# Films that contain silicon compared by work function and density of states near the Fermi level

We calculated the work function and density of states near the Fermi level for 8 films that contain silicon, using RPBE in VASP 6.6.1, and collected the results in the table that follows. Before any of this, the structures had been relaxed with a different method, PBEsol.

| crystal | crystal structure | film | work function (eV) | DOS within 0.2 eV of the Fermi level (states/eV per atom) |
|---|---|---|---|---|
| NiPtSi2(110) | P4mm | 9.2 Å | 4.68 | 0.23 |
| Pd2SiGe(100) | P2_1 | 4.9 Å | 4.38 | 0.27 |
| ZrCuSiAs(100) | P4/nmm | 9.1 Å | 4.36 | 0.40 |
| CoNiSiGe(010) | Pmc2_1 | 5.8 Å | 4.14 | 0.50 |
| TiNiSi2(100) | Pmn2_1 | 5.7 Å | 4.30 | 0.72 |
| Zr2Si(101) | I4/mcm | 10.3 Å | 3.17 | 0.77 |
| TiVSi2(100) | Immm | 3.4 Å | 3.54 | 0.95 |
| CaSi(001) | Cmcm | 3.9 Å | 2.71 | 1.21 |

Of all the crystals here, the work function is largest for NiPtSi2(110) (4.68 eV) and smallest for CaSi(001) (2.71 eV). If you sort by work function, the densities of states near the Fermi level tend to drop as you go, so a larger work function mostly goes with a lower density of states near the Fermi level. Compare TiNiSi2(100) with CoNiSiGe(010). The work function is larger for TiNiSi2(100) (4.30 eV against 4.14 eV), but the density of states near the Fermi level of TiNiSi2(100) is higher (0.72 states/eV per atom against 0.50 states/eV per atom). Of the crystals here, 3 contain nickel. Their mean work function is 4.37 eV, against 3.63 eV for the others.